# The bulk modulus and entropy at 298 K of crystals that contain tin

We calculated the bulk modulus and entropy at 298 K of 16 crystals that contain tin with PBEsol, using Quantum ESPRESSO 7.5, and collect the results here.

```
crystal,structure,bulk modulus (GPa),entropy at 298 K (J/(K·mol of atoms))
Zr3Sn,Pm-3n,111.5,38.9
YPd2Sn,Heusler,125.5,45.8
Sn3PbO8,Immm,175.9,20.1
SnPb3Te4,Pm-3m,46.1,53.8
SnPbTe2,R-3m,46.2,52.3
PtSn,NiAs type,148.4,41.7
SnO2,Pa-3,213.0,18.5
Pd3Sn,Cu3Au type,179.9,37.8
ZrNiSn,half-Heusler,135.3,30.9
IrSn2,fluorite,130.0,40.3
Li2AgSn,F-43m,56.0,32.5
Si2GeSnO8,Cmmm,249.8,12.6
Nb6SnSb,Pm-3,182.4,33.3
SiSn,zinc blende,61.5,31.3
Nb6IrSn,Pm-3,203.8,34.8
SnPb3,Cu3Au type,50.1,60.9
```

The entropy at 298 K and the bulk modulus tend to move in opposite directions, so a higher entropy at 298 K usually comes with a lower bulk modulus. The trend does not hold for PtSn and Li2AgSn. With 41.7 J/(K·mol of atoms) against 32.5 J/(K·mol of atoms), PtSn has the higher entropy at 298 K, and still its bulk modulus, at 148.4 GPa, is higher than that of Li2AgSn, at 56.0 GPa. Pd3Sn and SiSn also go against the tendency. The entropy at 298 K of Pd3Sn is higher (37.8 J/(K·mol of atoms) against 31.3 J/(K·mol of atoms)), but its bulk modulus (179.9 GPa) is higher than that of SiSn (61.5 GPa).